Minimum direct gap and electron affinity across films with (110) faces

The table we put together listed the minimum direct gap and electron affinity of 9 films with (110) faces, all calculated with PBEsol in VASP 6.6.1.

```
crystal          crystal structure                     film  minimum direct gap (eV)  electron affinity (eV)
Sc4AlN5(110)                  I4/m                    9.8 Å                      0.9                   2.868
AlN(110)                         –  11 Å, Al at the surface                      2.6                   3.065
MgS(110)                 rock salt                   20.1 Å                      1.8                   3.306
Pb3Te2Se(110)               I4/mmm                    9.5 Å                      0.6                   3.834
HfSiO4(110)               I4_1/amd                    4.6 Å                      4.0                   3.876
HfTiO4(110)                   C2/m                    3.6 Å                      3.9                   3.885
Al5In2N7(110)                    –  11 Å, In at the surface                      0.4                   4.185
Cd2TeSe(110)                     –   9 Å, Se at the surface                      1.2                   4.337
Cd2Ge2As3N(110)                  –    8 Å, N at the surface                      0.7                   4.442
```

Cd2Ge2As3N(110) stood out with the largest electron affinity of the set, 4.442 eV, and Sc4AlN5(110) with the smallest electron affinity, 2.868 eV. We looked for a link between electron affinity and minimum direct gap and, for these crystals, did not find a clear one.